**Table of mean nearest-neighbour distance, formation energy and density for crystals of space group C2/m that contain fluorine**

This table gives the mean nearest-neighbour distance, formation energy and density of 15 crystals of space group C2/m that contain fluorine as calculated with SevenNet-l3i5 in SevenNet. Unlike the other columns, the mean atomic mass needs no calculation. It is fixed by the chemical formula.

| crystal | mean nearest-neighbour distance (Å) | formation energy (eV/atom) | density (g/cm³) | mean atomic mass (u) |
|---|---|---|---|---|
| Ge2OF5 | 1.8594 | −2.18 | 4.444 | 32.03 |
| Li2Au3F6 | 2.0107 | −1.42 | 7.596 | 65.34 |
| Mg3ZnF8 | 2.0164 | −3.27 | 3.483 | 24.19 |
| Mg3CdF8 | 2.0325 | −3.22 | 3.760 | 28.11 |
| Mg6CdHgF16 | 2.0344 | −3.11 | 4.186 | 31.78 |
| Mg3HgF8 | 2.0400 | −3.01 | 4.631 | 35.46 |
| K2CuF4 | 2.2015 | −2.28 | 3.289 | 31.10 |
| Na3HF2 | 2.3347 | −1.88 | 2.288 | 18.00 |
| K2AgF4 | 2.3382 | −2.13 | 3.483 | 37.44 |
| K2AuF4 | 2.3557 | −1.99 | 4.495 | 50.17 |
| CaCdF4 | 2.3800 | −3.11 | 4.544 | 38.08 |
| Cs4AgF5 | 2.5981 | −2.33 | 3.965 | 73.45 |
| Cs4KF5 | 2.9067 | −2.68 | 4.100 | 66.57 |
| Cs4TlF5 | 2.9413 | −2.49 | 5.023 | 83.10 |
| Cs4RbF5 | 2.9760 | −2.68 | 4.265 | 71.21 |

No crystal here exceeds Cs4RbF5 in mean nearest-neighbour distance, which reaches 2.9760 Å, and none falls below Ge2OF5, which comes to 1.8594 Å. In most pairs of crystals, the one with the higher mean atomic mass also has the larger mean nearest-neighbour distance.

Compare Li2Au3F6 with Na3HF2: although Li2Au3F6 has the higher mean atomic mass, 65.34 u as opposed to 18.00 u, its mean nearest-neighbour distance (2.0107 Å) is smaller than that of Na3HF2 (2.3347 Å). The series K2CuF4 2.2015 Å, K2AgF4 2.3382 Å, K2AuF4 2.3557 Å replaces one element by the next one down its group at each step, and the mean nearest-neighbour distance increases every time. Close agreement in mean atomic mass between Li2Au3F6 and Cs4KF5, at 65.34 u and 66.57 u, is not matched in mean nearest-neighbour distance, which comes to 2.0107 Å and 2.9067 Å respectively.